# Work function and density of states near the Fermi level across a set of films that contain platinum

The following table summarises calculated work function and density of states near the Fermi level for 8 films that contain platinum, obtained with PBE in VASP.

```
crystal         crystal structure                     film  work function (eV)  DOS within 0.2 eV of the Fermi level (states/eV per atom)
NiPtRu2(110)                 P4mm                    7.6 Å                 5.1                                                       1.36
PdPtRh(0001)                    –  14 Å, Pt at the surface                 5.6                                                       2.02
ZrPtSi2(010)               Pmn2_1                   11.6 Å                 3.6                                                       0.41
Cu6Pt(100)                   C2/m                    4.3 Å                 4.7                                                       0.39
PtRhO4(010)                  Cmmm                    9.7 Å                 6.6                                                       0.62
Fe3Co2Pt(100)                P2/m                   12.6 Å                 4.8                                                       0.69
Pt3Te4Se2(010)                 Cm                    7.9 Å                 4.8                                                       0.52
NiCu3Pt(001)                    –  13 Å, Pt at the surface                 5.3                                                       0.91
```

Of the crystals listed, PtRhO4(010) has the largest work function (6.6 eV), while the smallest work function belongs to ZrPtSi2(010) (3.6 eV). Sorting the crystals by density of states near the Fermi level reveals a general tendency for the work function to be larger where the density of states near the Fermi level is higher. Comparing NiPtRu2(110) with PtRhO4(010) shows a departure from the tendency: NiPtRu2(110) has the higher density of states near the Fermi level (1.36 states/eV per atom versus 0.62 states/eV per atom) but the smaller work function (5.1 eV versus 6.6 eV).